This table gathers calculated values of formation energy, lattice parameter a and density of states near the Fermi level for 6 crystals of space group Pm-3 that contain iridium. The calculations used r2SCAN and were run in the unnamed code. We list the mean atomic mass for reference. It follows from the formula.

| crystal | mean atomic mass (u) | formation energy (eV/atom) | a (Å) | DOS within 0.2 eV of the Fermi level (states/eV per atom) |
|---|---|---|---|---|
| Ti7Ir | 66 | -0.1926 | 5.074 | 1.85 |
| PtIrMo6 | 120 | -0.0867 | 4.977 | 1.21 |
| RhIrMo6 | 109 | -0.0406 | 4.961 | 1.19 |
| RhIrW6 | 175 | 0.0382 | 4.984 | 0.95 |
| Ta7Ir | 182 | -0.2601 | 5.206 | 0.79 |
| Ta6RhIr | 173 | -0.4466 | 5.139 | 0.37 |

The density of states near the Fermi level ranges from 0.37 states/eV per atom for Ta6RhIr to 1.85 states/eV per atom for Ti7Ir. Crystals with a higher mean atomic mass tend to have a lower density of states near the Fermi level. Compare PtIrMo6 and RhIrMo6: the mean atomic mass is higher for PtIrMo6 (120 u against 109 u), while the density of states near the Fermi level of PtIrMo6 is higher (1.21 states/eV per atom against 1.19 states/eV per atom). The mean density of states near the Fermi level comes to 0.84 states/eV per atom across the 3 crystals that contain rhodium, and to 1.28 states/eV per atom across the others.